For 9 films with (11-20) faces, the mean nearest-neighbour distance, surface energy and work function were calculated with PBEsol, using the unnamed plane-wave code. The results are given in the following table.

```
crystal         crystal structure    film  mean nearest-neighbour distance (Å)  surface energy (J/m²)  work function (eV)
ThAg2(11-20)               P6/mmm   4.8 Å                                 3.05                    1.4                4.03
TaPbSe2(11-20)              P-6m2   6.8 Å                                 2.63                    1.0                4.28
Zr2S(11-20)             CdI2 type   7.0 Å                                 2.48                    1.8                3.41
MoSi2(11-20)               P6_222   3.8 Å                                 2.48                    2.4                4.54
CoAg(11-20)               WC type   8.0 Å                                 2.44                    1.2                4.29
TiTaC2(11-20)                R-3m   4.6 Å                                 2.13                    4.0                4.05
ZrMoN2(11-20)               P-6m2   4.5 Å                                 2.04                    1.9                3.55
TiWC2(11-20)                P-6m2   7.2 Å                                 2.01                    2.5                4.32
SiC(11-20)                   R-3m  10.8 Å                                 1.70                    2.6                4.87
```

On the whole, the mean nearest-neighbour distance decreased as the surface energy increased, so that crystals with a higher surface energy mostly had a smaller mean nearest-neighbour distance. A comparison of TiTaC2(11-20) and TiWC2(11-20) gave a contrary result: TiTaC2(11-20) had a higher surface energy (4.0 J/m², against 2.5 J/m² for TiWC2(11-20)), but its mean nearest-neighbour distance was larger (2.13 Å, against 2.01 Å).